Minimum direct gap and effective hole mass of crystals with the zinc-blende structure

Listed below are the minimum direct gap and effective hole mass of 6 crystals with the zinc-blende structure. All values were calculated with PBEsol using FLEUR. All structures had been relaxed with PBE before the values were calculated.

| crystal | minimum direct gap (eV) | hole mass (mₑ) |
|---|---|---|
| SiC | 4.44 | 0.49 |
| BAs | 3.22 | 0.23 |
| AlAs | 1.67 | 0.22 |
| GaN | 1.50 | 0.32 |
| GaP | 1.50 | 0.19 |
| CdTe | 0.47 | 0.12 |

A tendency is seen for the effective hole mass to be larger in crystals whose minimum direct gap is larger. An exception is AlAs: its minimum direct gap is larger than that of GaN (1.67 eV against 1.50 eV), yet its effective hole mass is smaller (0.22 mₑ against 0.32 mₑ). The largest effective hole mass in the table is found for SiC (0.49 mₑ), the smallest for CdTe (0.12 mₑ).